The longitudinal speed of sound, mean nearest-neighbour distance and Young's modulus of 18 crystals of space group P2_13 are listed in the table below. All values were calculated with PET-OMAD-S in UPET 0.3.1.

\begin{tabular}{lrrr}
\hline
crystal & longitudinal speed of sound (km/s) & mean nearest-neighbour distance (Å) & Young's modulus (GPa) \\
\hline
PdSeS & 4.252 & 2.3283 & 53.51 \\
PdBiSe & 3.619 & 2.6392 & 81.86 \\
PtBiSe & 3.502 & 2.6484 & 94.22 \\
PdAsSe & 4.433 & 2.4748 & 96.73 \\
Al2AsP & 6.176 & 2.3738 & 103.27 \\
NiBiSe & 3.913 & 2.5082 & 111.64 \\
ZrSO & 6.368 & 2.2401 & 137.85 \\
NiAsSe & 5.051 & 2.3968 & 143.30 \\
GaPt & 4.112 & 2.5875 & 146.67 \\
TiSO & 7.391 & 2.1118 & 148.37 \\
GaRh & 4.917 & 2.5061 & 151.56 \\
HfSO & 5.098 & 2.2269 & 151.81 \\
NiAsS & 5.755 & 2.3098 & 164.60 \\
AlPd & 5.544 & 2.5541 & 173.49 \\
AlRu & 6.169 & 2.4589 & 203.93 \\
CoSbS & 5.728 & 2.3571 & 211.82 \\
IrAsSe & 5.131 & 2.4563 & 246.91 \\
PtAsN & 5.400 & 1.9897 & 277.58 \\
\hline
\end{tabular}

Crystals with a higher longitudinal speed of sound tend to have a smaller mean nearest-neighbour distance. The tendency does not hold for AlPd and PdSeS. With a longitudinal speed of sound of 5.544 km/s, AlPd exceeds PdSeS (4.252 km/s), but its mean nearest-neighbour distance, 2.5541 Å, is larger than that of PdSeS, 2.3283 Å. In the sequence NiBiSe 2.5082 Å, PdBiSe 2.6392 Å, PtBiSe 2.6484 Å, only one element changes, moving down its group, and the mean nearest-neighbour distance increases throughout.